## Boron interstitials: density of states near the Fermi level and defect formation energy

The table lists density of states near the Fermi level and defect formation energy for 10 boron interstitials. All values were calculated with PBEsol in GPAW 26.7.0.

```
crystal    crystal structure                                                                      defect  DOS within 0.4 eV of the Fermi level (states/eV per atom)  defect formation energy (eV)
TaB                     Cmcm                                            B interstitial, cell of 29 atoms                                                       0.23                         5.801
OsB2                    Pmmn                                            B interstitial, cell of 25 atoms                                                       0.23                         3.750
WGe2                  I4/mmm                                            B interstitial, cell of 28 atoms                                                       0.27                         3.496
TiSi2                   Cmcm                                            B interstitial, cell of 31 atoms                                                       0.32                         2.470
ZrMo2            cubic Laves                                            B interstitial, cell of 25 atoms                                                       0.67                         1.316
Al4Ga                   C2/m                                            B interstitial, cell of 36 atoms                                                       0.39                         1.241
TlNi2S2               I4/mmm                                            B interstitial, cell of 26 atoms                                                       0.75                         0.790
HfTiMo2N2                 Pm                                            B interstitial, cell of 25 atoms                                                       0.47                         0.583
Ti3Al8Mo                Imm2                                            B interstitial, cell of 25 atoms                                                       0.50                         0.515
VIr                   P4/mmm  B interstitial, +0.75% biaxial strain in the (001) plane, cell of 33 atoms                                                       0.92                         0.221
```

Density of states near the Fermi level and defect formation energy tend to move in opposite directions. Where the density of states near the Fermi level is higher, the defect formation energy is mostly lower. Compare the B interstitial in ZrMo2 with the B interstitial in HfTiMo2N2. The B interstitial in ZrMo2 has the higher density of states near the Fermi level (0.67 states/eV per atom against 0.47 states/eV per atom), but its defect formation energy is higher (1.316 eV against 0.583 eV).

Neutral defects only. Atoms added or removed come from or go to the pure elements.